Formation energy, density and mean nearest-neighbour distance computed for crystals of space group Amm2 that contain platinum

Below are the formation energy, density and mean nearest-neighbour distance of 14 crystals of space group Amm2 that contain platinum. The calculations used r2SCAN as implemented in VASP 6.6.1. The mean atomic mass is not a calculated result. It follows directly from the formula.

| crystal | formation energy (eV/atom) | density (g/cm³) | mean atomic mass (u) | mean nearest-neighbour distance (Å) |
|---|---|---|---|---|
| La2Hg3Pt3 | -0.72 | 13.17 | 183.10 | 2.912 |
| Lu3In2Pt3Sn | -1.12 | 12.97 | 162.06 | 2.834 |
| Zr5Hf5Pt6 | -0.93 | 13.43 | 157.44 | 2.771 |
| CuAg6Pt7 | -0.04 | 15.58 | 148.31 | 2.755 |
| PtRu2W | -0.07 | 16.52 | 145.26 | 2.634 |
| ZrNbPt2 | -0.84 | 13.56 | 143.57 | 2.737 |
| La3Ga2InPt3 | -1.12 | 10.30 | 139.58 | 2.844 |
| PdPt5SiGe2 | -0.52 | 15.35 | 139.46 | 2.487 |
| Pd2Pt4Ge3 | -0.46 | 14.51 | 134.56 | 2.506 |
| PtIrRuMo3 | -0.13 | 14.45 | 129.37 | 2.727 |
| Pd5PtGe3 | -0.52 | 11.48 | 105.01 | 2.519 |
| Fe4NiCu2Pt | -0.02 | 10.27 | 75.53 | 2.515 |
| Al3CoNiPt | -0.76 | 8.59 | 65.61 | 2.502 |
| TiPtSi4 | -0.14 | 6.91 | 59.21 | 2.559 |

Compared pair by pair, the crystal whose mean nearest-neighbour distance is larger usually has the higher mean atomic mass too. TiPtSi4 and PdPt5SiGe2 run counter to this tendency. The mean nearest-neighbour distance of TiPtSi4 (2.559 Å) exceeds that of PdPt5SiGe2 (2.487 Å), whereas the mean atomic mass of TiPtSi4 (59.21 u) is lower than that of PdPt5SiGe2 (139.46 u). La2Hg3Pt3 has the largest mean nearest-neighbour distance in the table, 2.912 Å, and PdPt5SiGe2 has the smallest mean nearest-neighbour distance, 2.487 Å.